Calculated band gaps for crystals that contain antimony

Below are calculated band gaps for 6 crystals that contain antimony. Method: optB88-vdW, program: Quantum ESPRESSO. All structures come from an earlier relaxation with r2SCAN+D3(BJ). The mean atomic mass is simply taken from each formula and isn't part of the calculated results.

\begin{tabular}{lrr}
\hline
crystal & mean atomic mass (u) & band gap (eV) \\
\hline
ScSbTe3 (P3m1) & 110 & 0.79 \\
Sb2Te2S (Cm) & 106 & 0.47 \\
Bi3SbTe4S2 (Cm) & 132 & 0.37 \\
Bi3SbSe4S2 (Cm) & 113 & 0.33 \\
Bi3SbTe2Se2S2 (Cm) & 123 & 0.22 \\
SbS (P-3m1) & 77 & 0.00 \\
\hline
\end{tabular}

ScSbTe3 has the largest band gap in the table at 0.79 eV, and SbS the smallest at 0.00 eV. Mean atomic mass and band gap show no clear connection in this set of crystals.